Change in volume per atom, distance to the site's neighbours and density of states near the Fermi level of point defects in crystals that contain nitrogen

For 10 point defects in crystals that contain nitrogen we calculated the change in volume per atom, distance to the site's neighbours and density of states near the Fermi level with PBEsol, using the unnamed plane-wave code. The results are collected in the table below.

| crystal | crystal structure | defect | change in volume (%) | mean distance to neighbours (Å) | DOS within 0.4 eV of the Fermi level (states/eV per atom) |
|---|---|---|---|---|---|
| Ga2In2AsN3 | R3m | Mg-doped, cell of 32 atoms | -1.70 | 2.10 | 0.070 |
| MoN | P6_3mc | Mn-doped, cell of 32 atoms | -1.11 | 2.12 | 0.425 |
| Hf3TiN4 | C2/m | C-doped, cell of 48 atoms | 0.30 | 2.19 | 0.346 |
| Zr4HfN4 | I4/m | Ta-doped, cell of 36 atoms | -0.70 | 2.21 | 0.385 |
| ZrN | rock salt | 3.7% Ru | -0.67 | 2.24 | 0.342 |
| Hf2TiN3 | P2_1/m | 25% Zr | 0.52 | 2.26 | 0.352 |
| Ta2CN | Cmc2_1 | O-doped, cell of 32 atoms | 0.07 | 2.26 | 0.470 |
| ZrHfN2 | P-6m2 | 25% C | 2.03 | 2.27 | 0.259 |
| NbN | NiAs type | Ag-doped, cell of 36 atoms | 0.81 | 2.34 | 0.265 |
| Al3AsN2 | I-4m2 | 20% Se, −0.75% biaxial strain in the (001) plane | 0.06 | 2.40 | 0.115 |

The density of states near the Fermi level gives no useful indication of the distance to the site's neighbours for the crystals listed here. At 0.470 states/eV per atom, the density of states near the Fermi level of O-doped Ta2CN is the highest in the set. The lowest value, 0.070 states/eV per atom, belongs to Mg-doped Ga2In2AsN3.